We calculate volume per atom, density, band gap and formation energy for 12 crystals that contain oxygen with HSE06, using the unnamed code, and list them below.

| crystal | structure | volume per atom (Å³) | density (g/cm³) | band gap (eV) | formation energy (eV/atom) |
|---|---|---|---|---|---|
| Ca3NbVO8 | Cm | 14.02 | 3.573 | 5.3 | -2.93 |
| BaNb6O16 | Amm2 | 13.04 | 5.262 | 3.1 | -2.81 |
| SeO3 | R-3c | 9.32 | 5.653 | 2.5 | -0.05 |
| BaSrCuO3 | Pmmm | 15.82 | 5.887 | 0.0 | -1.98 |
| GaMoO4 | Cmmm | 10.33 | 6.152 | 0.0 | -1.84 |
| BaCaGaRuO6 | F-43m | 11.98 | 6.158 | 2.1 | -2.02 |
| YIn3O6 | R3 | 13.13 | 6.695 | 3.6 | -2.12 |
| BaSrGe2O6 | Fm-3m | 11.43 | 6.776 | 1.5 | -2.19 |
| Zr4C3O | Cmmm | 12.65 | 6.840 | 0.0 | -1.51 |
| In2O3 | R-3c | 12.68 | 7.270 | 2.8 | -1.61 |
| Rb2KTa3O9 | P3m1 | 13.04 | 7.615 | 3.8 | -2.67 |
| LuAuO2 | P6_3/mmc | 15.79 | 10.620 | 3.6 | -2.30 |

Sorting by formation energy roughly reverses the order by band gap: the higher the formation energy, the smaller the band gap, on the whole. Exceptions exist, among them SeO3 and BaSrCuO3. The formation energy of SeO3 is higher (-0.05 eV/atom versus -1.98 eV/atom), while its band gap is larger (2.5 eV versus 0.0 eV). Another case: In2O3 shows a higher formation energy than BaSrGe2O6 does (-1.61 eV/atom and -2.19 eV/atom), and still its band gap, at 2.8 eV, is larger than the 1.5 eV of BaSrGe2O6.